Calculated density of states near the Fermi level and maximum atomic spin moment of point defects in crystals that contain silicon

Calculations with PBEsol, carried out in VASP, provided the density of states near the Fermi level and maximum atomic spin moment of the 14 point defects in crystals that contain silicon given in the table.

| crystal | crystal structure | defect | DOS within 0.4 eV of the Fermi level (states/eV per atom) | max. spin moment of an atom (μB) |
|---|---|---|---|---|
| CoRuSi | P-62m | Sb-doped, cell of 27 atoms | 1.1 | 1.303 |
| YTiSi | P4/nmm | 12.5% V | 1.1 | 0.175 |
| Fe5SiB2 | I4/mcm | Ge-doped, cell of 32 atoms | 0.9 | 1.878 |
| ZrTiCoSi2 | I-4m2 | Nb-doped, cell of 25 atoms | 0.9 | 0.625 |
| LaFeSi | P4/nmm | Cr-doped, cell of 24 atoms | 0.9 | 2.130 |
| ThCr2Si2 | I4/mmm | Cr interstitial, cell of 26 atoms | 0.8 | 2.020 |
| Fe11Si5 | Pm-3m | Ni-doped, cell of 32 atoms | 0.8 | 2.573 |
| CoNiPt2Si2 | R3m | 25% Zn | 0.7 | 0.374 |
| HfCoNiSi2 | I-4m2 | Cu-doped, cell of 25 atoms | 0.7 | 0.001 |
| Co3Si2SeS | R3m | Co-on-Si antisite (8-fold site), cell of 28 atoms | 0.6 | 1.348 |
| Zr4Co7Si6 | Im-3m | W-doped, cell of 34 atoms | 0.6 | 0.194 |
| VSi3C4 | P3m1 | P-doped, cell of 32 atoms | 0.3 | 0.734 |
| WSi2 | I4/mmm | 5.56% Fe | 0.3 | 2.674 |
| TaSi4C5 | P3m1 | Ti-doped, cell of 40 atoms | 0.2 | 0.201 |

Within this set, the maximum atomic spin moments and densities of states near the Fermi level show no evident correlation. Of the crystals listed, WSi2 with 5.56% Fe has the largest maximum atomic spin moment (2.674 μB) and Cu-doped HfCoNiSi2 the smallest maximum atomic spin moment (0.001 μB). Averaged over the 3 crystals that contain iron, the maximum atomic spin moment is 2.194 μB. For the other crystals, the average is 0.877 μB.